Computed lattice parameters a of selected crystals with the cubic perovskite structure that contain oxygen

The table lists the lattice parameters a of 11 crystals with the cubic perovskite structure that contain oxygen, calculated with PBE in VASP. The mean atomic mass is not a result of the calculations. It follows directly from the chemical formula.

| crystal | a (Å) | mean atomic mass (u) |
|---|---|---|
| PbZrO3 | 4.186 | 69.28 |
| BaCeO3 | 4.474 | 65.09 |
| SrHfO3 | 4.137 | 62.82 |
| BaMoO3 | 4.071 | 56.26 |
| BaZrO3 | 4.235 | 55.31 |
| KTaO3 | 4.028 | 53.61 |
| BaTiO3 | 4.032 | 46.64 |
| SrZrO3 | 4.173 | 45.37 |
| SrGeO3 | 3.859 | 41.65 |
| SrVO3 | 3.864 | 37.31 |
| SrTiO3 | 3.967 | 36.70 |

The lattice parameter a is largest for BaCeO3 (4.474 Å) and smallest for SrGeO3 (3.859 Å). The lattice parameter a and the mean atomic mass tend to increase together: crystals with a larger lattice parameter a mostly have a higher mean atomic mass.

This does not hold for BaZrO3 and SrHfO3: BaZrO3 has the larger lattice parameter a of the two, 4.235 Å compared with 4.137 Å, while its mean atomic mass of 55.31 u is lower than the 62.82 u of SrHfO3. For SrTiO3 3.967 Å, SrZrO3 4.173 Å, SrHfO3 4.137 Å, where only one element changes down its group, the lattice parameter a rises at some steps and falls at others.